**Debye temperature and bulk modulus of crystals of space group Cm**

Below are 14 crystals of space group Cm. Their Debye temperature and bulk modulus come from calculations with SevenNet-0 in SevenNet. Not all of these crystals may be possible to make. Calculations like these cannot tell. Some exist only on paper.

| crystal | elastic Debye temperature (K) | bulk modulus (GPa) |
|---|---|---|
| AlGaInN3 | 546.1 | 165.3 |
| ZrSiC2 | 481.7 | 172.1 |
| Lu2AlGaO6 | 397.2 | 120.3 |
| TaVCdO6 | 355.8 | 99.5 |
| Al3GaIn2P3N3 | 343.4 | 82.4 |
| Fe2CoNi | 332.4 | 110.3 |
| MgZn2Cd2O5 | 330.3 | 109.1 |
| AlGaW2S8 | 301.8 | 68.7 |
| Ge11C | 218.2 | 52.1 |
| AlIn3Sb2P2 | 200.7 | 46.4 |
| SiGe8Sn | 187.8 | 46.4 |
| MgCd4HgSe3S3 | 187.4 | 46.8 |
| AlGaInSb3 | 176.8 | 40.8 |
| Cu4SiGeTe6 | 137.0 | 49.8 |

The Debye temperature and the bulk modulus tend to rise together. A crystal with a higher Debye temperature usually has a higher bulk modulus too. The trend does not hold for AlIn3Sb2P2 and Cu4SiGeTe6. AlIn3Sb2P2 has a Debye temperature of 200.7 K and Cu4SiGeTe6 one of 137.0 K. Still, the bulk modulus of AlIn3Sb2P2 is lower: 46.4 GPa against 49.8 GPa. TaVCdO6 and Fe2CoNi do not follow the trend either. The bulk modulus of TaVCdO6 (99.5 GPa) is lower than the bulk modulus of Fe2CoNi (110.3 GPa). This is even though the Debye temperature of TaVCdO6 (355.8 K) is higher than that of Fe2CoNi (332.4 K).